The table lists the substitution energy and change in volume per atom of 16 point defects in crystals that contain sulfur, all calculated with MACE-MPA-0+D3(BJ) in MACE.

<table>
<tr><th>crystal</th><th>crystal structure</th><th>defect</th><th>substitution energy (eV)</th><th>change in volume (%)</th></tr>
<tr><td>ZrSnSe3S</td><td>P3m1</td><td>Sb-doped, cell of 24 atoms</td><td>0.60</td><td>-0.2</td></tr>
<tr><td>ZnHgTeS</td><td>Pmm2</td><td>Sb-doped, cell of 32 atoms</td><td>0.79</td><td>-0.7</td></tr>
<tr><td>MoSeS</td><td>P-6m2</td><td>P-doped, cell of 36 atoms</td><td>1.12</td><td>-0.6</td></tr>
<tr><td>WS2</td><td>P6_3/mmc</td><td>Ba-doped, cell of 24 atoms</td><td>5.15</td><td>6.0</td></tr>
<tr><td>SnS2</td><td>CdI2 type</td><td>Bi-doped, cell of 27 atoms</td><td>1.09</td><td>1.9</td></tr>
<tr><td>Ta3S5</td><td>P1</td><td>Mo-doped, cell of 32 atoms</td><td>1.07</td><td>-0.7</td></tr>
<tr><td>Sb2SeSI2</td><td>P2_1/m</td><td>Pb-doped, cell of 24 atoms</td><td>-0.46</td><td>-0.1</td></tr>
<tr><td>WMo3S8</td><td>Pmm2</td><td>Sc-doped, cell of 24 atoms</td><td>-0.21</td><td>1.6</td></tr>
<tr><td>FeAg2SnS4</td><td>Fmm2</td><td>Ge-doped, cell of 32 atoms</td><td>0.30</td><td>-1.6</td></tr>
<tr><td>Bi2Sb2Te3S3</td><td>R3m</td><td>Sn-doped, cell of 30 atoms</td><td>-0.04</td><td>-1.0</td></tr>
<tr><td>Cd2SeSO8</td><td>Pm</td><td>In-doped, cell of 24 atoms</td><td>-0.30</td><td>-1.1</td></tr>
<tr><td>ZrSnSe2S2</td><td>P3m1</td><td>Ga-doped, cell of 24 atoms</td><td>0.18</td><td>-4.0</td></tr>
<tr><td>SnSeS</td><td>P3m1</td><td>Br-doped, cell of 27 atoms</td><td>-0.44</td><td>2.3</td></tr>
<tr><td>ZrHfSe3S3</td><td>Pm</td><td>P-doped, cell of 32 atoms</td><td>1.77</td><td>-0.4</td></tr>
<tr><td>W2SeS3</td><td>C2/m</td><td>Cr-doped, cell of 24 atoms</td><td>1.13</td><td>-0.5</td></tr>
<tr><td>Hf3Se2S4</td><td>P-3m1</td><td>As-doped, cell of 36 atoms</td><td>2.08</td><td>-0.4</td></tr>
</table>

No crystal in the table exceeds Ba-doped WS2 in substitution energy (5.15 eV), and none falls below Pb-doped Sb2SeSI2 (-0.46 eV). Between change in volume per atom and substitution energy the table reveals no consistent trend. A mean substitution energy of 2.02 eV is found for the 3 crystals that contain tungsten, and of 0.60 eV for the rest. All defects are taken as neutral, with energies given for exchange of atoms with the pure elements.